**Calculated Young's modulus, elastic constant C11 and Debye temperature of crystals of space group P3m1**

The following table gathers calculated Young's modulus, elastic constant C11 and Debye temperature for 10 crystals of space group P3m1. The calculations were performed in MACE at the MACE-MPA-0+D3(BJ) level. The column giving the mean atomic mass is derived from the formula, not from the calculations.

```
crystal     Young's modulus (GPa)  mean atomic mass (u)  C11 (GPa)  elastic Debye temperature (K)
Si7SnC8                       350                  25.7     420.05                          898.1
GaAlN2                        267                  31.2     335.84                          707.5
ScAlInN3                      306                  38.1     400.47                          678.9
GaAlP2                        112                  39.7     154.06                          443.8
Al4SbAs2P                      88                  51.3     123.57                          352.7
GaAlAs2                        88                  61.6     130.14                          321.1
Be3Cd3Se5S                     30                  65.9      89.03                          175.3
GaAlSb2                        68                  85.1      93.95                          249.6
Cd4Hg2SeS5                     33                  90.8      76.71                          163.6
ZnHg2Te2S                      24                 125.6      52.41                          119.7
```

On the whole, crystals with a higher Young's modulus also have a higher elastic constant C11, though the tendency is not without exceptions. Compare Cd4Hg2SeS5 with Be3Cd3Se5S: the Young's modulus is higher for Cd4Hg2SeS5 (33 GPa, against 30 GPa), whereas the elastic constant C11 is lower (76.71 GPa, against 89.03 GPa). Averaged over the 3 crystals that contain sulfur, the elastic constant C11 is 72.72 GPa, compared with 236.87 GPa for the others. The extremes of elastic constant C11 are found in Si7SnC8 (420.05 GPa) and ZnHg2Te2S (52.41 GPa).